Point defects in crystals that contain sulfur: maximum gap near the Fermi level and maximum atomic spin moment

Here are maximum gap near the Fermi level and maximum atomic spin moment of 12 point defects in crystals that contain sulfur. Every number comes from an LDA calculation in CP2K. All calculations use structures relaxed previously with PBE.

```
crystal	crystal structure	defect	max. gap near the Fermi level (eV)	max. spin moment of an atom (μB)
MnS	I-4m2	O interstitial, cell of 33 atoms	0.6	4.376
GaS	–	S-on-Ga antisite, sheet, cell of 36 atoms	1.3	0.492
FeBiSO2	P4mm	Fe-on-Bi antisite, cell of 30 atoms	0.3	3.965
Rb2TeS	P3	Bi-doped, cell of 36 atoms	0.3	0.666
AlInHgSe2S2	C2	Hg vacancy, cell of 34 atoms	1.0	0.488
CaSO4	F-43m	S vacancy, cell of 23 atoms	2.3	1.454
Cd7Se2S5	R3m	Cd vacancy (site 4 of 7), cell of 41 atoms	0.4	0.000
Mg6ZnS7	R-3m	S-on-Mg antisite (site 3 of 3), cell of 42 atoms	0.4	1.040
GeSnS2	–	25% Al, sheet	0.5	0.531
Mg3Se2S	P3m1	Sb-doped, cell of 24 atoms	1.1	0.702
CsGaS2	C2/c	Cs interstitial, cell of 33 atoms	1.8	0.423
NaBiS2	R-3m	S-on-Bi antisite, cell of 28 atoms	0.6	0.375
```

Sorted by maximum gap near the Fermi level, the maximum atomic spin moment values are scattered without a clear pattern.